We ran r2SCAN+rVV10 calculations in the unnamed code for 7 selenium-doped crystals and report their gap between filled and empty levels and distance to the site's neighbours in the following table.

| crystal | crystal structure | defect | gap between filled and empty levels (eV) | mean distance to neighbours (Å) |
|---|---|---|---|---|
| TlI | Cmcm | Se-doped, cell of 24 atoms | 0.0 | 3.2681 |
| Cu2ZnSnS4 | I-4 | Se-doped, cell of 32 atoms | 0.2 | 2.5999 |
| PbO2 | Pa-3 | Se-doped, cell of 24 atoms | 0.0 | 2.5983 |
| SrBi2O4 | C2/m | Se-doped, cell of 28 atoms | 2.8 | 2.5843 |
| SiGe | zinc blende | Se-doped, cell of 54 atoms | 0.0 | 2.5809 |
| SnS2 | Fd-3m | Se-doped, cell of 24 atoms | 1.1 | 2.5379 |
| BiFeO3 | R3c | Se-doped, cell of 40 atoms | 0.0 | 2.0983 |

No clear tendency links the gap between filled and empty levels to the distance to the site's neighbours in this table.